Using PET-OMat-S in UPET, we calculated the volumes per atom of 12 crystals of space group P3_121, which the table below summarizes. No calculation enters the mean atomic mass, which is fixed by the chemical formula.

| crystal | volume per atom (Å³) | mean atomic mass (u) |
|---|---|---|
| CaLi2SiO4 | 10.9 | 18.3 |
| AlAsO4 | 14.6 | 27.7 |
| GaPO4 | 13.6 | 27.4 |
| CdTe | 32.3 | 120.0 |
| MgF2 | 22.4 | 20.8 |
| TiO2 | 20.2 | 26.6 |
| ZrO2 | 25.7 | 41.1 |
| CoPO4 | 14.2 | 25.7 |
| BeF2 | 11.9 | 15.7 |
| AlPO4 | 13.7 | 20.3 |
| FePO4 | 15.0 | 25.1 |
| GeO2 | 14.4 | 34.9 |

Of the crystals in the table, CdTe has the largest volume per atom (32.3 Å³) and CaLi2SiO4 the smallest volume per atom (10.9 Å³). Crystals with a higher mean atomic mass tend to have a larger volume per atom as well. The trend does not hold for GaPO4 and MgF2. Although the mean atomic mass of GaPO4 is higher (27.4 u compared with 20.8 u), its volume per atom is smaller, at 13.6 Å³ against 22.4 Å³. Crystals that contain oxygen, 9 in number, have a mean volume per atom of 15.8 Å³, whereas the others have one of 22.2 Å³.